**Overview of electron affinity and band gap in films with (111) faces**

This table collects 16 films with (111) faces. Their electron affinity and band gap were calculated with GPAW at the HSE06@PBE level. Structure relaxation was done in an earlier step, using PBE.

```
crystal        crystal structure                               film  electron affinity (eV)  band gap (eV)
Si4Cl(111)                     –  13 Å, H-capped, Cl at the surface                    4.58          1.527
Tl2SnCl6(111)              Fm-3m                             11.9 Å                    4.45          3.812
CsRbS(111)                     –             9 Å, Cs at the surface                    0.84          2.355
K2PdCl6(111)               Fm-3m                             23.0 Å                    5.44          2.428
C(111)                   diamond                   14.4 Å, H-capped                    0.71          3.323
Mg2Ge(111)          antifluorite                             14.8 Å                    2.63          0.858
Cd3Cl2F4(111)                  –            10 Å, Cl at the surface                    5.03          4.135
SrF2(111)               fluorite                             10.1 Å                    1.17          8.311
Si(111)                  diamond                   15.8 Å, H-capped                    3.57          1.504
SrH2(111)               fluorite                             10.2 Å                    2.19          2.597
Ca2BrF3(111)                   –            13 Å, Br at the surface                    2.93          5.410
K2PtBr6(111)               Fm-3m                             18.3 Å                    4.82          2.273
Rb2S(111)                      –             9 Å, Rb at the surface                    1.04          2.580
Li2O(111)           antifluorite                             16.0 Å                    0.90          4.319
CdF2(111)               fluorite                             15.9 Å                    4.97          5.011
BaF2(111)               fluorite                             18.0 Å                    0.92          8.082
```

If you compare band gap with electron affinity row by row, no consistent trend shows up. If you sort by band gap, SrF2(111) comes out on top with 8.311 eV, while Mg2Ge(111) sits at the bottom with 0.858 eV.